### Calculated mean nearest-neighbour distance and formation energy of crystals that contain vanadium

This table holds calculated mean nearest-neighbour distance and formation energy for 11 crystals that contain vanadium. The calculations were done in Quantum ESPRESSO 7.5 at the PBEsol level.

| crystal | structure | mean nearest-neighbour distance (Å) | formation energy (eV/atom) |
|---|---|---|---|
| Hf2TiVO8 | P2 | 1.905 | -3.1347 |
| NbVIr2O8 | Pm | 1.941 | -1.7200 |
| V4CN3 | Cmmm | 2.019 | -1.0435 |
| Ta2NbV3N6 | P31m | 1.893 | -0.9626 |
| Ti2V2CN | C2/m | 2.006 | -0.9512 |
| Ta3VC4 | Cmmm | 2.171 | -0.6169 |
| Ti3VSi8 | Pmm2 | 2.477 | -0.5983 |
| TiTaV2Si8 | C222 | 2.489 | -0.5712 |
| YVCu2Si4 | P4mm | 2.490 | -0.4023 |
| V2MnRu | P4/mmm | 2.488 | -0.2994 |
| VAs2 | P6_222 | 2.709 | -0.0821 |

The largest mean nearest-neighbour distance in the table belongs to VAs2, at 2.709 Å. The smallest belongs to Ta2NbV3N6, at 1.893 Å. There is a tendency for the formation energy to be higher when the mean nearest-neighbour distance is larger. The tendency does not hold for NbVIr2O8 and Ta2NbV3N6. With 1.941 Å against 1.893 Å, NbVIr2O8 has the larger mean nearest-neighbour distance, but with -1.7200 eV/atom against -0.9626 eV/atom, its formation energy is lower.